rev-vdW-DF2 calculations in CP2K 2026.2 supply the volume per atom and Fermi velocity for the 9 crystals that contain palladium of this table.

```json
[
  {"crystal": "LiMgPd2", "structure": "Heusler", "volume per atom (Å³)": 14.765, "mean Fermi velocity (×10⁵ m/s)": 10.8},
  {"crystal": "CuPdSnBi", "structure": "P3m1", "volume per atom (Å³)": 21.792, "mean Fermi velocity (×10⁵ m/s)": 9.2},
  {"crystal": "ScInPd2", "structure": "Heusler", "volume per atom (Å³)": 17.595, "mean Fermi velocity (×10⁵ m/s)": 6.4},
  {"crystal": "ScAlPd2", "structure": "Heusler", "volume per atom (Å³)": 16.068, "mean Fermi velocity (×10⁵ m/s)": 6.3},
  {"crystal": "ScGaPd2", "structure": "Heusler", "volume per atom (Å³)": 16.070, "mean Fermi velocity (×10⁵ m/s)": 6.3},
  {"crystal": "LuPd2Sn", "structure": "Heusler", "volume per atom (Å³)": 18.979, "mean Fermi velocity (×10⁵ m/s)": 5.7},
  {"crystal": "HfPdBi", "structure": "I4mm", "volume per atom (Å³)": 22.354, "mean Fermi velocity (×10⁵ m/s)": 5.6},
  {"crystal": "AuPd", "structure": "R-3m", "volume per atom (Å³)": 16.305, "mean Fermi velocity (×10⁵ m/s)": 5.0},
  {"crystal": "Pd3Pb", "structure": "Cu3Au type", "volume per atom (Å³)": 17.405, "mean Fermi velocity (×10⁵ m/s)": 2.3}
]
```

In this table, the volume per atom and the Fermi velocity show no clear relation.